We calculated the band gaps of 13 crystals that contain zinc with SCAN, using VASP, and collect the results here. Before these calculations, all structures had been relaxed with r2SCAN. Unlike the other columns, the mean atomic mass is taken from the formula rather than calculated.

```
crystal,band gap (eV),mean atomic mass (u)
ZnCu2O4 (I4_1/a),0.84,37
Zn3PbS4 (Pm-3m),0.00,66
Zn3Hg3Se2S4 (P3m1),0.49,90
ZnSn2O3 (P-3m1),0.00,58
Ta2Zn4O9 (P-3c1),3.45,51
Zn4Te3Se (I-42m),1.51,90
ZnFeCo2 (Heusler),0.00,60
Zn3Te2Se (P3m1),0.88,88
Y3Zn2Ag (P-3m1),0.00,84
ZnIn2GeO6 (P-6m2),0.00,46
RbZn4As3 (P4/mmm),0.17,71
ZnSn2Te3 (P-3m1),0.00,114
NaZn4As3 (P4/mmm),0.30,64
```

Across the table, the band gap does not follow the mean atomic mass in any obvious way.